Calculated mean nearest-neighbour distance and minimum direct gap of crystals of space group Cm

Using the unnamed code, r2SCAN calculations were carried out for 11 crystals of space group Cm. The table holds their calculated mean nearest-neighbour distance and minimum direct gap. Mean atomic masses were taken from the chemical formulas, not from the calculations.

<table>
<tr><th>crystal</th><th>mean atomic mass (u)</th><th>mean nearest-neighbour distance (Å)</th><th>minimum direct gap (eV)</th></tr>
<tr><td>Sc2TiSiO7</td><td>25</td><td>1.7738</td><td>4.670</td></tr>
<tr><td>Al5BP6</td><td>28</td><td>2.2080</td><td>1.901</td></tr>
<tr><td>Si4SnC5</td><td>29</td><td>1.9043</td><td>1.700</td></tr>
<tr><td>Mg2ZnCdO4</td><td>36</td><td>1.9963</td><td>1.684</td></tr>
<tr><td>LaScTa2S8</td><td>67</td><td>2.4064</td><td>1.229</td></tr>
<tr><td>Al2GaIn3N6</td><td>46</td><td>1.9564</td><td>1.039</td></tr>
<tr><td>AlInBP3</td><td>41</td><td>2.1547</td><td>1.016</td></tr>
<tr><td>Al2In3SbAs4</td><td>82</td><td>2.5475</td><td>0.727</td></tr>
<tr><td>Ga4SbP3</td><td>62</td><td>2.3875</td><td>0.684</td></tr>
<tr><td>ZnGaAgSe3</td><td>80</td><td>2.4452</td><td>0.586</td></tr>
<tr><td>Ga4SbAs3</td><td>78</td><td>2.4781</td><td>0.451</td></tr>
</table>

A higher mean atomic mass tended to go with a larger mean nearest-neighbour distance. Al2GaIn3N6 (mean atomic mass 46 u, mean nearest-neighbour distance 1.9564 Å) and Al5BP6 (mean atomic mass 28 u, mean nearest-neighbour distance 2.2080 Å) did not fit: the crystal with the higher mean atomic mass had the smaller mean nearest-neighbour distance. Of all entries, Al2In3SbAs4 gave the largest mean nearest-neighbour distance (2.5475 Å) and Sc2TiSiO7 the smallest (1.7738 Å).